Elastic constant C33, volume per atom, maximum zone-centre phonon frequency without LO shift and elastic constant C11 of crystals that contain aluminium

The following table reports the elastic constant C33, volume per atom, maximum zone-centre phonon frequency without LO shift and elastic constant C11 of 15 crystals that contain aluminium. All values were computed at the SevenNet-0 level with SevenNet.

```
crystal,C33 (GPa),volume per atom (Å³),"max. phonon at Γ, no LO shift (cm⁻¹)",C11 (GPa)
AlAuO2 (R-3m),475.3,11.522,658.61,255
Zn2Al3GaO8 (R-3m),338.9,10.017,710.00,314
BaAl2SnO6 (P4/mmm),282.8,11.231,775.20,187
Al4Ni5Cu3 (P3m1),265.6,11.892,295.26,233
Sc2Al2SiC2 (R3m),226.8,16.061,680.41,123
Al3NiCu (P3m1),215.6,14.379,325.60,171
Al5Ni4Cu (P4/m),202.9,12.300,314.46,167
Al3NiPtRh (P3m1),195.7,13.547,265.92,198
Al2Cu2Au3Pd2 (P3m1),170.0,15.316,250.50,172
Al4Ni3Cu (P4/mmm),161.4,12.415,328.39,174
Al6CuPt2 (I4/mmm),148.9,17.008,294.14,146
Al5GaAs2N4 (P31m),138.9,14.500,605.73,147
Zr3AlIn2 (P4/mmm),119.7,21.390,275.89,104
AlGaIn2S6 (P-6m2),108.1,21.564,383.83,93
Th2Al (I4/mcm),92.5,28.212,314.10,96
```

In general, a higher elastic constant C33 is accompanied by a smaller volume per atom. Not all crystals follow this pattern. The elastic constant C33 is higher for Sc2Al2SiC2 (226.8 GPa) than for Al4Ni3Cu (161.4 GPa), whereas the volume per atom of Sc2Al2SiC2 (16.061 Å³) is larger than that of Al4Ni3Cu (12.415 Å³).

It should be kept in mind that not all of these crystals are necessarily synthesisable. The calculations do not address this, and some of the structures are purely hypothetical.